For 12 crystals of space group P1 that contain selenium, the bulk modulus, Poisson's ratio, density and Young's modulus were calculated with PBEsol in the unnamed plane-wave code. The values are collected in the following table.

| crystal | bulk modulus (GPa) | Poisson's ratio | density (g/cm³) | Young's modulus (GPa) |
|---|---|---|---|---|
| BeCu2GeTeSe3 | 69 | 0.29 | 5.6 | 85.3 |
| Hf3TiSe8 | 53 | 0.25 | 7.7 | 78.5 |
| Ga2CuAgTe3Se | 55 | 0.32 | 6.0 | 59.0 |
| AlTlCu2SeS3 | 73 | 0.34 | 5.4 | 70.9 |
| MgZnCd2TeSe3 | 50 | 0.35 | 5.1 | 45.7 |
| HfTi3Se8 | 64 | 0.29 | 6.4 | 79.3 |
| GaInAg2TeSe3 | 54 | 0.36 | 5.9 | 43.9 |
| Ge3SnSe2S6 | 18 | 0.25 | 3.7 | 27.9 |
| GeSn3Se2S6 | 14 | 0.26 | 3.9 | 20.4 |
| MgZnCd2Te3Se | 44 | 0.34 | 5.3 | 42.2 |
| Zn6Te2Se3S | 67 | 0.29 | 6.0 | 84.4 |
| AlAgSiTeSe3 | 37 | 0.27 | 5.0 | 50.3 |

In general, a higher Young's modulus goes with a higher density, although the trend is not strict. The comparison of BeCu2GeTeSe3 with Hf3TiSe8 departs from the trend: the Young's modulus is 85.3 GPa for BeCu2GeTeSe3 and 78.5 GPa for Hf3TiSe8, but the density is 5.6 g/cm³ and 7.7 g/cm³, so BeCu2GeTeSe3 has the lower value. AlTlCu2SeS3 and GaInAg2TeSe3 form a further exception: the higher Young's modulus belongs to AlTlCu2SeS3 (70.9 GPa compared with 43.9 GPa), yet its density is lower (5.4 g/cm³ compared with 5.9 g/cm³). Among these crystals, Hf3TiSe8 has the highest density, at 7.7 g/cm³, and Ge3SnSe2S6 the lowest, at 3.7 g/cm³.